Here we have 13 crystals of three elements. For each one, the birefringence, minimum optical phonon frequency and band gap were calculated with PBEsol in VASP 6.6.1.

| crystal | birefringence, extraordinary less ordinary index | min. optical phonon at Γ (cm⁻¹) | band gap (eV) |
|---|---|---|---|
| Mg4ZnO5 (I4/m) | 0.021 | 195.5 | 3.24 |
| LuAlO3 (P6_3/mmc) | -0.057 | 79.2 | 3.39 |
| KAsF6 (R-3) | 0.014 | 48.2 | 5.10 |
| ZrHfO4 (I4_1/a) | -0.115 | 85.9 | 4.23 |
| Cs2BrCl (Heusler) | 0.000 | 59.2 | 4.79 |
| NaBrO3 (R3m) | -0.137 | -56.6 | 3.30 |
| Rb4Br3Cl (Im-3m) | 0.000 | 25.5 | 4.19 |
| LaYO3 (R-3c) | -0.141 | -131.9 | 4.28 |
| K3As5O9 (P31m) | -0.223 | 34.0 | 2.93 |
| MgCO3 (R-3c) | -0.191 | 213.2 | 4.96 |
| SrCdF4 (R-3m) | -0.012 | 83.7 | 4.06 |
| ZrSiO4 (P-6m2) | 0.007 | 17.3 | 4.98 |
| NbRhGe (half-Heusler) | 0.000 | 202.9 | 0.64 |

For these crystals, the minimum optical phonon frequency and the band gap show no clear link. MgCO3 has the highest minimum optical phonon frequency here, 213.2 cm⁻¹. LaYO3 has the lowest, -131.9 cm⁻¹.

If you see a negative phonon frequency below, read it as imaginary. Imaginary frequencies mean the structure is not stable. It would not stay in this form.